The table summarizes SevenNet-l3i5 results from SevenNet for the elastic constant C11 and volume per atom of 18 crystals that contain oxygen.

| crystal | C11 (GPa) | volume per atom (Å³) |
|---|---|---|
| NaBiTeO (P4/nmm) | 87 | 22.89 |
| CsLiWO4 (F-43m) | 39 | 22.85 |
| BaCeO2F2 (R3m) | 91 | 16.97 |
| Mg3SnO (Pm-3m) | 125 | 16.14 |
| Ba2ZnWO6 (Fm-3m) | 152 | 14.07 |
| RbLaSn2O6 (P4/mmm) | 261 | 14.03 |
| Sr2GePbO6 (Fm-3m) | 236 | 13.54 |
| Zn3CdO4 (P-43m) | 142 | 13.46 |
| Sr2Ti2O5 (P4/mmm) | 266 | 13.43 |
| Sr2Ni2O5 (P4/mmm) | 188 | 12.79 |
| TiIn3O6 (R3) | 225 | 12.79 |
| TiIrO4 (I-4m2) | 143 | 12.28 |
| Na2TaSbO6 (R-3) | 264 | 12.05 |
| TiSiPb2O6 (P4/mmm) | 360 | 11.50 |
| BaSiO3 (cubic perovskite) | 246 | 11.31 |
| Zr3Hf2O10 (R-3m) | 362 | 11.19 |
| Mn2CoO3 (P-3m1) | 209 | 10.91 |
| MgO (rock salt) | 240 | 9.63 |

Of all entries, NaBiTeO shows the largest volume per atom, 22.89 Å³, and MgO the smallest, 9.63 Å³. In this set the elastic constant C11 and the volume per atom pull in opposite directions: where the elastic constant C11 is higher, the volume per atom is mostly smaller.

Still, there are departures from the trend, such as Sr2Ti2O5 and Mn2CoO3. Here Sr2Ti2O5 has the higher elastic constant C11, at 266 GPa against 209 GPa, while its volume per atom is larger, at 13.43 Å³ against 10.91 Å³. The tendency fails for RbLaSn2O6 and TiIrO4 too. Here RbLaSn2O6 is the one with the higher elastic constant C11, 261 GPa as opposed to 143 GPa, while its volume per atom is larger than that of TiIrO4 (14.03 Å³ and 12.28 Å³).